**The maximum zone-centre phonon frequency without LO shift, Young's modulus, density and bulk modulus of crystals of four elements**

Calculations with MACE-MPA-0+D3(BJ) in MACE provide the maximum zone-centre phonon frequency without LO shift, Young's modulus, density and bulk modulus of the 10 crystals of four elements gathered in the table below.

| crystal | structure | max. phonon at Γ, no LO shift (cm⁻¹) | Young's modulus (GPa) | density (g/cm³) | bulk modulus (GPa) |
|---|---|---|---|---|---|
| Ti2BrN2Cl | Pmm2 | 588 | 77.7 | 3.82 | 45.9 |
| MgScGaO4 | Imma | 638 | 189.2 | 4.26 | 163.7 |
| AlGa2SbAs2 | Imm2 | 335 | 76.4 | 4.92 | 65.8 |
| GaInCu2O4 | P-3m1 | 679 | 115.1 | 6.17 | 132.4 |
| TaNbAl2O8 | P2 | 812 | 231.9 | 6.17 | 196.3 |
| YScInN3 | Imm2 | 527 | 285.3 | 6.30 | 183.6 |
| Bi4TeSe4O | Cm | 348 | 31.6 | 7.46 | 25.0 |
| W3MoTe3Se5 | Pm | 311 | 85.5 | 8.94 | 63.7 |
| HfTiPb2O6 | Amm2 | 708 | 131.3 | 9.02 | 126.6 |
| InAgPt3O8 | R3m | 559 | 84.0 | 9.28 | 119.7 |

Comparing the bulk modulus with the Young's modulus, one finds that the two mostly rise together, a higher bulk modulus going with a higher Young's modulus in most of the table. A departure from this tendency is seen for AlGa2SbAs2 and Ti2BrN2Cl. Of the two, AlGa2SbAs2 has the higher bulk modulus, 65.8 GPa compared with 45.9 GPa, whereas its Young's modulus, 76.4 GPa, is lower than the 77.7 GPa of Ti2BrN2Cl. Of the crystals listed, TaNbAl2O8 has the highest bulk modulus, 196.3 GPa, and Bi4TeSe4O the lowest, at 25.0 GPa.